Here are 10 crystals of space group Pmmm that contain platinum, each with its Young's modulus and lattice parameter a. The numbers come from calculations with PET-OMat-S, run in UPET.

```
crystal      Young's modulus (GPa)   a (Å)
FeCoPt2                      235.9  2.6634
NiPtW2                       234.3  2.6982
Ni3Pt3Si2                    222.4  3.7751
Al2Ni3Pt3                    213.1  3.6178
FePdPt2                      195.3  2.7162
AlNiAgPt                     164.3  3.7419
MnFe3Pd2Pt2                  139.8  3.7107
Cu5Pt                        135.1  2.6836
AlAgPtRh                     134.5  3.5342
Mn2PdPt                      132.5  2.9490
```

In this table, the lattice parameter a and the Young's modulus show no clear relation. The lattice parameter a is largest for Ni3Pt3Si2 (3.7751 Å) and smallest for FeCoPt2 (2.6634 Å).